This table collects mean nearest-neighbour distance, bulk modulus, density and elastic constant C44 for 15 crystals that contain arsenic, all obtained from PET-MAD-S 1.6 calculations in UPET.

```
crystal              mean nearest-neighbour distance (Å)  bulk modulus (GPa)  density (g/cm³)  C44 (GPa)
KSr2AsI2 (P-6m2)                                    3.31               22.77              3.9         13
CsAsTe2 (P4/mbm)                                    3.05               16.60              4.8          9
Hg3As2 (Pn-3m)                                      2.81               49.63              9.2          8
In4Sb2AsP (P3m1)                                    2.68               50.49              5.4         20
Ga2In4Sb3As3 (P3m1)                                 2.64               49.09              5.5         23
Ga4Sb3As (P-43m)                                    2.56               52.32              5.5         41
CsCd4AsN2 (P4/mmm)                                  2.55               42.14              6.4          3
Li2Be2SbAs (P-6m2)                                  2.50               47.49              3.6         14
Mo2AsP (P-6m2)                                      2.48              181.73              8.1        147
GaAlAs2 (R3m)                                       2.46               66.52              4.5         35
AlGa2As3 (P3m1)                                     2.45               65.23              4.7         35
ZnCdSi2As4 (I-4)                                    2.41               66.43              4.9         50
CdSiAs2 (R3m)                                       2.41               58.21              4.8         25
Ga2InB2As5 (I-4m2)                                  2.29               82.22              5.5         65
Al3Ga3As2N4 (P3m1)                                  1.99              128.35              4.9         58
```

The bulk modulus and the elastic constant C44 tend to rise together. Where the bulk modulus is higher, the elastic constant C44 is mostly higher. The tendency does not hold for Hg3As2 and KSr2AsI2. Although Hg3As2 has the higher bulk modulus, 49.63 GPa against 22.77 GPa, its elastic constant C44 of 8 GPa is lower than the 13 GPa of KSr2AsI2. Mo2AsP has the highest elastic constant C44 in the table, 147 GPa, and CsCd4AsN2 the lowest, 3 GPa.